Crystals of space group P6_3mc: computed volume per atom and maximum zone-centre phonon frequency without LO shift

The table lists the volume per atom and maximum zone-centre phonon frequency without LO shift of 9 crystals of space group P6_3mc, which we calculate with PBE in VASP.

```json
[
  {"crystal": "HgCdTe2", "volume per atom (Å³)": 36.6, "max. phonon at Γ, no LO shift (cm⁻¹)": 143},
  {"crystal": "MgHgTe2", "volume per atom (Å³)": 35.6, "max. phonon at Γ, no LO shift (cm⁻¹)": 253},
  {"crystal": "Cd3Te2Se", "volume per atom (Å³)": 34.1, "max. phonon at Γ, no LO shift (cm⁻¹)": 180},
  {"crystal": "BaIn2SbP", "volume per atom (Å³)": 33.1, "max. phonon at Γ, no LO shift (cm⁻¹)": 222},
  {"crystal": "MgHgSe2", "volume per atom (Å³)": 28.8, "max. phonon at Γ, no LO shift (cm⁻¹)": 290},
  {"crystal": "MgCdSe2", "volume per atom (Å³)": 28.4, "max. phonon at Γ, no LO shift (cm⁻¹)": 302},
  {"crystal": "MgZnSe2", "volume per atom (Å³)": 25.3, "max. phonon at Γ, no LO shift (cm⁻¹)": 315},
  {"crystal": "ZnSe", "volume per atom (Å³)": 23.6, "max. phonon at Γ, no LO shift (cm⁻¹)": 226},
  {"crystal": "CdHClO", "volume per atom (Å³)": 16.1, "max. phonon at Γ, no LO shift (cm⁻¹)": 3646}
]
```

CdHClO gives the highest maximum zone-centre phonon frequency without LO shift, 3646 cm⁻¹. At the other end, HgCdTe2 gives 143 cm⁻¹. The table shows a tendency for the volume per atom to decrease as the maximum zone-centre phonon frequency without LO shift increases. A comparison of MgHgTe2 and BaIn2SbP runs against this tendency. MgHgTe2 has the higher maximum zone-centre phonon frequency without LO shift of the two (253 cm⁻¹ against 222 cm⁻¹), while its volume per atom (35.6 Å³) is larger than that of BaIn2SbP (33.1 Å³). Along the series MgZnSe2 315 cm⁻¹, MgCdSe2 302 cm⁻¹, MgHgSe2 290 cm⁻¹, where only one element moves down its group, the maximum zone-centre phonon frequency without LO shift falls at each step. The maximum zone-centre phonon frequency without LO shift barely separates BaIn2SbP (222 cm⁻¹) from ZnSe (226 cm⁻¹), while the volume per atom does: 33.1 Å³ against 23.6 Å³.